Below: band gap and volume per atom for 10 crystals of space group P3m1 that contain sulfur, as calculated with PBE in VASP.

```
crystal,band gap (eV),volume per atom (Å³)
Li3LaCS,1.62,14.923
NaNiCuS2,0.00,16.905
MgCu3Se2S2,0.00,20.628
Zn7CdS8,1.87,20.883
MgHg3S2O2,0.00,20.935
Mg2BeSeS2,2.51,21.270
Mg5Zn3SeS7,1.96,22.401
Mg8SeS7,2.62,23.503
Zn4Hg4Te3SeS4,0.00,27.437
Cd2PbSeS2,1.20,30.530
```

The volume per atom ranged from 14.923 Å³ for Li3LaCS up to 30.530 Å³ for Cd2PbSeS2. In this table, knowing the volume per atom of a crystal said little about its band gap. Mean volume per atom: 24.295 Å³ for the 6 crystals that contain selenium, 18.412 Å³ for the others. Similar volume per atom did not mean similar band gap here. For Zn7CdS8 and MgHg3S2O2 the volume per atom was 20.883 Å³ and 20.935 Å³, while the band gap was 1.87 eV and 0.00 eV.

Volumes from PBE tend to be slightly larger than measured ones. The densities were therefore expected to be slightly low.